# Table of Young's modulus and bulk modulus for crystals that contain scandium

Using VASP 6.6.1 with r2SCAN, Young's modulus and bulk modulus were calculated for 10 crystals that contain scandium. The table gives the results.

| crystal | Young's modulus (GPa) | bulk modulus (GPa) |
|---|---|---|
| Sc3InN4 (C2/m) | 339.88 | 204.80 |
| ScInN2 (P4/mmm) | 312.78 | 198.02 |
| Sc2O3 (Pnma) | 225.44 | 190.69 |
| ScNi3 (Cu3Au type) | 202.34 | 160.76 |
| ScN (P6_3/mmc) | 196.83 | 171.04 |
| ScGaCu2O4 (P-3m1) | 144.51 | 159.51 |
| ScInN2 (Pmm2) | 134.72 | 143.70 |
| Sc2Au2GeSn (P-4m2) | 126.48 | 105.13 |
| ScCu (CsCl type) | 111.53 | 95.98 |
| ThSc (P4/mmm) | 76.08 | 54.87 |

At 339.88 GPa, the Young's modulus of Sc3InN4 is the highest in the set, while ThSc sits at the bottom with 76.08 GPa. Sorting by bulk modulus puts the crystals roughly, but not strictly, in order of rising Young's modulus. Compare ScN with ScNi3. The bulk modulus of ScN is 171.04 GPa, that of ScNi3 160.76 GPa, and yet the Young's modulus of ScN (196.83 GPa) is lower than that of ScNi3 (202.34 GPa). Averaged over the 3 crystals that contain indium, the Young's modulus is 262.46 GPa, against 154.74 GPa for the rest.